## Lattice thermal conductivity at 300 K and mean nearest-neighbour distance of crystals of space group R3m: calculated values

The table lists the calculated lattice thermal conductivity at 300 K and mean nearest-neighbour distance of 7 crystals of space group R3m, obtained at the PBEsol level with the unnamed code.

| crystal | lattice thermal conductivity at 300 K (W/(m K)) | mean nearest-neighbour distance (Å) |
|---|---|---|
| Al2In3Sb5 | 9.50 | 2.7335 |
| Al2Ga3Sb5 | 28.07 | 2.6507 |
| Zn5Cd2Te6S | 1.81 | 2.5990 |
| Al7Sb3As4 | 24.23 | 2.5095 |
| Zn3CdSeS3 | 11.65 | 2.3697 |
| AlGa3P4 | 49.87 | 2.3569 |
| Ga3AlN4 | 120.51 | 1.9247 |

The mean nearest-neighbour distance ranged from 1.9247 Å for Ga3AlN4 to 2.7335 Å for Al2In3Sb5. The mean nearest-neighbour distance and the lattice thermal conductivity at 300 K tended to move in opposite directions in this table. The tendency did not hold for Al2Ga3Sb5 and Zn3CdSeS3. Although Al2Ga3Sb5 had the larger mean nearest-neighbour distance, 2.6507 Å against 2.3697 Å, its lattice thermal conductivity at 300 K was higher (28.07 W/(m K) against 11.65 W/(m K)).